Films that contain silicon: work function and density of states near the Fermi level

The table below lists the work function and density of states near the Fermi level of 8 films that contain silicon, calculated with optB88-vdW in VASP 6.6.1. All calculations used structures that had previously been relaxed with PBEsol.

```
crystal       crystal structure    film  work function (eV)  DOS within 0.2 eV of the Fermi level (states/eV per atom)
CoRuSi2(110)             P4/mmm   8.1 Å                4.91                                                       0.40
BaSi2(11-20)             P6/mmm  10.2 Å                3.27                                                       0.32
TiSiGe(110)                F222   8.4 Å                4.25                                                       0.57
HfTiSi2(100)             Pmn2_1   5.5 Å                4.18                                                       0.54
TiSi2(100)                 Fddd   4.8 Å                4.16                                                       0.64
Co3Si(0001)            P6_3/mmc   5.9 Å                5.18                                                       1.73
PtSi(010)                  Pnma   5.4 Å                5.04                                                       0.39
Rh3Si2(0001)              P-3m1  10.1 Å                4.85                                                       0.55
```

For the crystals considered here, the work function and the density of states near the Fermi level vary largely independently of each other. The density of states near the Fermi level ranges from 0.32 states/eV per atom for BaSi2(11-20) to 1.73 states/eV per atom for Co3Si(0001).